Values of band gap, surface energy, electron affinity and mean nearest-neighbour distance for films that contain hafnium

The band gap, surface energy, electron affinity and mean nearest-neighbour distance shown here for 6 films that contain hafnium come from r2SCAN+rVV10 calculations run in the unnamed code.

```
crystal         crystal structure    film  band gap (eV)  surface energy (J/m²)  electron affinity (eV)  mean nearest-neighbour distance (Å)
HfNiGe(110)          half-Heusler   8.2 Å           0.17                   2.63                   4.060                               2.4371
HfTiO4(100)                  C2/m   5.1 Å           3.23                   1.32                   3.035                               1.9356
HfSnO4(010)                  Cmmm   6.9 Å           3.34                   1.36                   4.572                               1.9900
HfGeO4(101)                I4_1/a   4.4 Å           4.11                   1.53                   3.232                               1.7895
HfO2(110)                P4_2/mnm   6.9 Å           4.52                   1.19                   3.306                               1.9847
ThHfSi2O8(100)              I-4m2  10.3 Å           4.70                   1.05                   2.592                               1.7251
```

The largest electron affinity in the table belongs to HfSnO4(010), at 4.572 eV, and the smallest electron affinity belongs to ThHfSi2O8(100), at 2.592 eV. In most cases, the crystals with a larger mean nearest-neighbour distance also show a larger electron affinity. Not every pair fits. The mean nearest-neighbour distance of HfNiGe(110) is larger than that of HfSnO4(010) (2.4371 Å against 1.9900 Å), and still the electron affinity of HfNiGe(110) is smaller (4.060 eV against 4.572 eV). Compare HfSnO4(010) and HfO2(110): almost the same mean nearest-neighbour distance, at 1.9900 Å and 1.9847 Å, but an electron affinity of 4.572 eV against 3.306 eV.